### Crystals of space group P-3m1: elastic constant C33, mean nearest-neighbour distance and transverse speed of sound

For 12 crystals of space group P-3m1, the following table gives the elastic constant C33, mean nearest-neighbour distance and transverse speed of sound as calculated with LDA in GPAW.

| crystal | C33 (GPa) | mean nearest-neighbour distance (Å) | transverse speed of sound (km/s) |
|---|---|---|---|
| BaMg2Bi2 | 65.24 | 3.04 | 1.973 |
| Ba2SnS3 | 77.65 | 3.03 | 2.383 |
| BaMg2Sb2 | 73.60 | 2.97 | 2.433 |
| CdPb2Se3 | 88.74 | 2.90 | 1.757 |
| BaMg2As2 | 97.63 | 2.79 | 2.922 |
| Cd2SnS3 | 116.15 | 2.71 | 2.392 |
| Mg2SnS3 | 134.32 | 2.63 | 3.317 |
| Y3C2Br | 156.44 | 2.51 | 3.261 |
| Y2InN3 | 328.80 | 2.36 | 3.824 |
| Be2CuAs2 | 186.95 | 2.27 | 2.617 |
| HfTaC2 | 710.74 | 2.27 | 3.606 |
| TaNbC2 | 660.88 | 2.24 | 3.981 |

The transverse speed of sound is highest for TaNbC2, at 3.981 km/s, and lowest for CdPb2Se3, at 1.757 km/s. Crystals with a higher elastic constant C33 tend to have a higher transverse speed of sound as well, though the relation is not strict. The tendency does not hold for CdPb2Se3 and BaMg2Sb2. With 88.74 GPa against 73.60 GPa, CdPb2Se3 has the higher elastic constant C33, yet its transverse speed of sound is lower: 1.757 km/s against 2.433 km/s. The same happens for Be2CuAs2 and Mg2SnS3. Here Be2CuAs2 has the higher elastic constant C33 of the two, 186.95 GPa against 134.32 GPa for Mg2SnS3, and yet its transverse speed of sound is lower, at 2.617 km/s compared with 3.317 km/s.